The values of net spin moments per atom shown here for 10 crystals of four elements were obtained from calculations with revTPSS, run in VASP 6.6.1. The geometries of the crystals come from an earlier relaxation with r2SCAN. The mean atomic mass depends only on the formula of a crystal and is therefore not part of the calculated results.

```
crystal       structure  net moment per atom (μB)  mean atomic mass (u)
VCuCl2F            P2/m                     0.000                  40.9
FeSbO2F2           C2/c                     0.000                  41.3
HfTi2TaO8          Pmmm                     0.066                  48.6
AlRuBi2O6           R-3                     0.101                  64.2
HfTi2MoO8          Pmmm                     0.167                  41.5
Co5Ni2Si2Ge2       P3m1                     0.258                  55.8
TiCo2SnO6            R3                     0.600                  38.0
CoNi12PdPt2        Fmm2                     0.700                  78.7
Fe2NiCu4Pt         Amm2                     0.872                  77.5
MnFe2PdPt2       P4/mmm                     1.843                 110.5
```

Of the crystals in the table, 3 contain platinum. Their mean net spin moment per atom is 1.138 μB, against 0.170 μB for the others. On the whole, net spin moment per atom and mean atomic mass rise together in this table: where the net spin moment per atom is larger, the mean atomic mass is mostly higher too. The comparison of TiCo2SnO6 with HfTi2TaO8 runs against the tendency: the net spin moment per atom of TiCo2SnO6 is larger (0.600 μB against 0.066 μB), whereas its mean atomic mass is lower (38.0 u against 48.6 u).